This table collects work function and density of states near the Fermi level for 8 films with (001) faces, all obtained from PBEsol calculations in Quantum ESPRESSO. The crystal structures were relaxed beforehand with a different method, LDA.

| crystal | crystal structure | film | work function (eV) | DOS within 0.2 eV of the Fermi level (states/eV per atom) |
|---|---|---|---|---|
| Pt(001) | fcc | 11.7 Å | 5.803 | 1.806 |
| W(001) | – | 14 Å, W at the surface | 4.230 | 0.717 |
| Au2W7(001) | – | 14 Å, Au at the surface | 5.110 | 0.695 |
| TiVSi4(001) | – | 8 Å, V at the surface | 4.134 | 0.690 |
| HfSi(001) | Pnma | 12.9 Å | 4.126 | 0.598 |
| RhSn(001) | P2_13 | 7.6 Å | 4.491 | 0.593 |
| BaIrPbO4(001) | – | 13 Å, Pb at the surface | 3.947 | 0.540 |
| ZrTiSi4(001) | – | 8 Å, Zr at the surface | 3.485 | 0.534 |

Sorting by density of states near the Fermi level shows a tendency: a higher density of states near the Fermi level is usually paired with a larger work function. Compare TiVSi4(001) and RhSn(001). The density of states near the Fermi level is 0.690 states/eV per atom for TiVSi4(001) and 0.593 states/eV per atom for RhSn(001), and the work function is 4.134 eV for TiVSi4(001) and 4.491 eV for RhSn(001). The crystal with the higher density of states near the Fermi level thus has the smaller work function, against the tendency. Of all entries, Pt(001) has the highest density of states near the Fermi level (1.806 states/eV per atom). The lowest belongs to ZrTiSi4(001) (0.534 states/eV per atom).